Computed change in volume per atom and distance to the site's neighbours of point defects in crystals that contain tellurium

The table lists change in volume per atom and distance to the site's neighbours for 12 point defects in crystals that contain tellurium. I calculated all values with PBEsol in GPAW 26.7.0.

| crystal | crystal structure | defect | change in volume (%) | mean distance to neighbours (Å) |
|---|---|---|---|---|
| Zn2TeSe | R3m | 25% Bi | 3.515 | 2.6333 |
| Te4Se5 | P1 | 6.25% I | 1.212 | 2.9138 |
| Zn3Te2S | P3m1 | 25% Bi | 0.783 | 2.7072 |
| FeTe2 | Pnnm | 12.5% Co | 0.480 | 2.5396 |
| Mg3Te2S | P3m1 | Bi-doped, cell of 24 atoms | 0.332 | 2.8194 |
| ReTeS | F-43m | 12.5% As | -0.003 | 2.4800 |
| TaTeF2 | P4/mmm | Sb-doped, cell of 32 atoms | -0.237 | 2.6897 |
| TlMo3Te3 | P6_3/m | Cd-doped, cell of 28 atoms | -0.503 | 3.4956 |
| Te4S5 | P1 | 6.25% Sb | -1.108 | 2.5184 |
| AgPTeS | Cc | 12.5% As | -1.759 | 2.3585 |
| CdCu2SnTe4 | I-42m | 12.5% S | -4.046 | 2.4160 |
| Cs2Te5 | Cmcm | 25% Ba | -5.037 | 3.7248 |

In this table the change in volume per atom does not follow the distance to the site's neighbours in any clear way. The change in volume per atom is largest for Zn2TeSe with 25% Bi, with 3.515 %, and smallest for Cs2Te5 with 25% Ba, with -5.037 %.